# Density and volume per atom across crystals of two elements

The table below collects the density and volume per atom for 8 crystals of two elements, computed with r2SCAN in the unnamed plane-wave code. One column doesn't come from the calculations at all. The mean atomic mass follows directly from each formula.

```
crystal    structure  density (g/cm³)  mean atomic mass (u)  volume per atom (Å³)
Li3Sb          Fm-3m              3.4                  35.6                 17.52
Cu5Au          P-62m             11.3                  85.8                 12.56
NiGe     zinc blende              6.0                  65.7                 18.26
BaS3         P-42_1m              3.8                  58.4                 25.19
NiO2           P-3m1              5.2                  30.2                  9.64
CrTe2          P-3m1              6.4                 102.4                 26.71
WS       zinc blende              6.9                 108.0                 25.92
Ti2O        P6_3/mmc              5.1                  37.2                 12.19
```

If we look down the density column, Cu5Au has the highest density, 11.3 g/cm³, while Li3Sb has the lowest density, 3.4 g/cm³. Most of the time, the crystal with the higher mean atomic mass is also the one with the higher density. One exception is BaS3 against NiO2: BaS3 has the higher mean atomic mass (58.4 u against 30.2 u), yet its density is lower, 3.8 g/cm³ against 5.2 g/cm³. The heavier atoms of BaS3 would push its density up, but they take up more room, 25.19 Å³ per atom against 9.64 Å³ for NiO2. Density is mean atomic mass over volume per atom, so BaS3 ends up less dense.